For 6 point defects in crystals that contain sodium, maximum atomic spin moment and maximum gap near the Fermi level were calculated with WC using GPAW 26.7.0. The results are given below. The crystal structures were relaxed with PBEsol beforehand.

| crystal | crystal structure | defect | max. spin moment of an atom (μB) | max. gap near the Fermi level (eV) |
|---|---|---|---|---|
| Na3In2CoO6 | C2/m | 16.7% N | 0.568 | 0.4 |
| NaMnO2 | P-1 | Mn vacancy, cell of 31 atoms | 3.382 | 0.5 |
| NaCoO2 | R-3m | Na vacancy, cell of 27 atoms | 0.125 | 0.8 |
| NaNO2 | Imm2 | Se-doped, cell of 32 atoms | 0.239 | 1.0 |
| NaCl | Immm | Te-doped, +0.75% biaxial strain in the (110) plane, cell of 32 atoms | 0.338 | 3.1 |
| NaAsF6 | R-3 | Mo-doped, cell of 32 atoms | 0.781 | 3.8 |

The maximum atomic spin moment ranges from 0.125 μB for the Na vacancy in NaCoO2 to 3.382 μB for the Mn vacancy in NaMnO2. Maximum gap near the Fermi level and maximum atomic spin moment show no consistent connection in these data.